Calculations were carried out with MACE at the MACE-MPA-0 level for 9 crystals that contain barium. The Young's modulus and elastic constant C12 obtained are listed below. The mean atomic mass was determined from the formula of each crystal, not from the calculations.

<table>
<tr><th>crystal</th><th>Young's modulus (GPa)</th><th>mean atomic mass (u)</th><th>C12 (GPa)</th></tr>
<tr><td>BaCaGe2O6 (P4/mmm)</td><td>256.8</td><td>41.87</td><td>122.24</td></tr>
<tr><td>BaSnSO6 (F-43m)</td><td>210.8</td><td>42.68</td><td>70.08</td></tr>
<tr><td>BaSc2SnO6 (R3)</td><td>150.2</td><td>44.19</td><td>92.23</td></tr>
<tr><td>BaTi2SnO6 (Fm-3m)</td><td>240.7</td><td>44.78</td><td>119.40</td></tr>
<tr><td>Ba2MoGeO6 (P4/mmm)</td><td>187.3</td><td>53.92</td><td>94.17</td></tr>
<tr><td>BaLiP (P-62m)</td><td>30.6</td><td>58.41</td><td>37.88</td></tr>
<tr><td>Ba2TiTaO6 (Fm-3m)</td><td>219.2</td><td>59.95</td><td>99.72</td></tr>
<tr><td>BaSrCd4As4 (P-3m1)</td><td>64.0</td><td>97.43</td><td>34.48</td></tr>
<tr><td>Ba2Te3 (I4_1md)</td><td>31.8</td><td>131.49</td><td>4.45</td></tr>
</table>

The extremes of the elastic constant C12 are given by BaCaGe2O6 with 122.24 GPa at the upper end and by Ba2Te3 with 4.45 GPa at the lower end. A higher elastic constant C12 is, in most cases, accompanied by a higher Young's modulus. Not every pair fits. For BaSc2SnO6 the elastic constant C12 is 92.23 GPa and the Young's modulus is 150.2 GPa. For BaSnSO6 they are 70.08 GPa and 210.8 GPa. The Young's modulus of BaSc2SnO6 is lower, although its elastic constant C12 is higher.